Calculated longitudinal speed of sound, Poisson's ratio, formation energy and bulk modulus for crystals of space group Pm

The table lists the longitudinal speed of sound, Poisson's ratio, formation energy and bulk modulus of 11 crystals of space group Pm. All values were calculated with SevenNet-0 in SevenNet 0.13.0.

```
crystal       longitudinal speed of sound (km/s)  Poisson's ratio  formation energy (eV/atom)  bulk modulus (GPa)
Si3Ge2SnN8                                  7.79             0.33                     −0.5201               177.2
Mn3CoB4                                     6.71             0.34                     −0.4444               208.5
Co5Ni3Si3Ge5                                5.43             0.37                     −0.3749               161.4
CoNi2PtSi4                                  5.41             0.37                     −0.5639               166.4
CoPt2RuSi4                                  4.61             0.36                     −0.6574               149.5
Ni2PdPtGe4                                  4.19             0.41                     −0.4037               134.7
Al5CoCuPt2Ir                                4.12             0.45                     −0.7791               151.8
PdPt2IrSi4                                  3.91             0.43                     −0.6619               140.4
In8As5P3                                    3.80             0.31                     −0.2221                46.7
CuAgPdSn                                    3.60             0.42                     −0.1940               104.5
Zn3AlAg3Sn                                  3.26             0.42                     −0.0123                65.8
```

The table shows a trend. Where the bulk modulus is higher, the longitudinal speed of sound is mostly higher. Compare Mn3CoB4 and Si3Ge2SnN8. Mn3CoB4 has the higher bulk modulus, 208.5 GPa against 177.2 GPa. But its longitudinal speed of sound is lower, 6.71 km/s against 7.79 km/s. Mn3CoB4 has the highest bulk modulus in the table, 208.5 GPa. In8As5P3 has the lowest bulk modulus, 46.7 GPa.